### Crystals that contain oxygen compared by band gap, formation energy and mean nearest-neighbour distance

For 9 crystals that contain oxygen we calculated the band gap, formation energy and mean nearest-neighbour distance with vdW-DF-C09, using SIESTA. The results are collected in the table below.

```
crystal    structure  band gap (eV)  formation energy (eV/atom)  mean nearest-neighbour distance (Å)
GaAgO2        P4/mmm          0.000                       -0.84                                 2.08
Cu2GeSnO4       P4mm          0.000                       -0.98                                 2.00
OsO2          rutile          0.000                       -1.16                                 1.95
Cd3Sn5O8        Fmm2          0.000                       -1.19                                 2.21
VCoO4           Cmmm          0.000                       -2.02                                 1.87
TaVO5            P-1          1.724                       -2.81                                 1.81
MgO        rock salt          4.513                       -3.08                                 2.12
LaScO3         P-6m2          1.273                       -3.40                                 2.22
SrZrO3          Pnma          3.671                       -3.65                                 2.18
```

Of the crystals listed, GaAgO2 has the highest formation energy (-0.84 eV/atom) and SrZrO3 has the lowest formation energy (-3.65 eV/atom). Sorting by formation energy and by band gap gives broadly opposite orders, since crystals with a higher formation energy tend to have a smaller band gap. A counterexample: TaVO5 (formation energy -2.81 eV/atom, band gap 1.724 eV) and LaScO3 (formation energy -3.40 eV/atom, band gap 1.273 eV). The formation energy of TaVO5 is higher, yet its band gap is larger.